**Point defects in crystals that contain iron and their calculated substitution energy and distance to the site's neighbours**

The substitution energy and distance to the site's neighbours of 10 point defects in crystals that contain iron were calculated with PET-OMat-S, using UPET 0.3.1, and are collected in the table.

| crystal | crystal structure | defect | substitution energy (eV) | mean distance to neighbours (Å) |
|---|---|---|---|---|
| FeCo | CsCl type | In-doped, cell of 32 atoms | 0.651 | 2.579 |
| Fe | bcc | Ni-doped, cell of 32 atoms | 0.102 | 2.468 |
| FePd | R-3m | Cr-doped, cell of 32 atoms | 0.281 | 2.714 |
| Fe2B | I4/mcm | Co-doped, cell of 24 atoms | 0.057 | 2.487 |
| FeP | Pnma | Te-doped, +4.5% biaxial strain in the (001) plane, cell of 32 atoms | 1.964 | 2.478 |
| Fe3Si | Fm-3m | As-doped, cell of 32 atoms | 1.046 | 2.433 |
| BaAl9Fe2 | P6/mmm | Mn-doped, cell of 24 atoms | 0.648 | 2.492 |
| AlFe | CsCl type | Si-doped, cell of 32 atoms | -0.620 | 2.393 |
| Fe2CoGe | F-43m | Ni-doped, cell of 32 atoms | 0.385 | 2.474 |
| Fe8Co3Ni | Pm-3m | In-doped, cell of 24 atoms | -0.293 | 2.494 |

The table reveals no consistent connection between substitution energy and distance to the site's neighbours. Defect energies are for neutral defects, with atoms exchanged against the pure elements.